For 17 films with (001) faces, the surface energy, minimum direct gap and ionisation energy were calculated with PBE in GPAW. The results are given below.

```
crystal       crystal structure    film  surface energy (J/m²)  minimum direct gap (eV)  ionisation energy (eV)
BaF2(001)                  Pnma   4.0 Å                  0.313                      6.4                    7.66
KBH4(001)                 F-43m  10.0 Å                  0.094                      5.8                    6.68
TaAlO4(001)                C2/m  12.4 Å                  0.708                      4.0                    6.84
SrCO3(001)                 Pnma   8.5 Å                  0.557                      3.6                    4.47
CaMgH4(001)              P2_1/m  12.0 Å                  0.189                      3.3                    4.92
WPbO4(001)               I4_1/a  12.2 Å                  0.230                      3.3                    7.31
HfO2(001)                rutile   4.8 Å                  2.254                      2.5                    4.76
AgCl(001)             rock salt   5.6 Å                  0.112                      2.3                    5.82
Al4GeO8(001)               C2/m  22.8 Å                  1.419                      2.0                    6.59
TiO2(001)              I4_1/amd   9.7 Å                  1.044                      1.8                    6.24
ZnSnO3(001)                C2/m  12.0 Å                  0.581                      1.6                    7.66
TiCu4S4(001)              I-42m  21.4 Å                  0.257                      1.5                    5.57
Ta3N5(001)                 Cmcm  15.5 Å                  1.665                      1.4                    4.80
GaAs(001)                  Pa-3   7.1 Å                  0.206                      1.4                    5.23
PbS(001)              rock salt  18.0 Å                  0.147                      1.1                    4.47
KSbSe2(001)                P2/c  12.5 Å                  0.116                      1.1                    4.91
YN(001)               rock salt   9.8 Å                  0.987                      0.3                    3.17
```

Across the table, HfO2(001) is at the top end of the surface energy range with 2.254 J/m², and KBH4(001) is at the bottom end with 0.094 J/m². The data give no clear connection between surface energy and ionisation energy. The 7 crystals that contain oxygen have a mean surface energy of 0.970 J/m², against 0.409 J/m² for the others.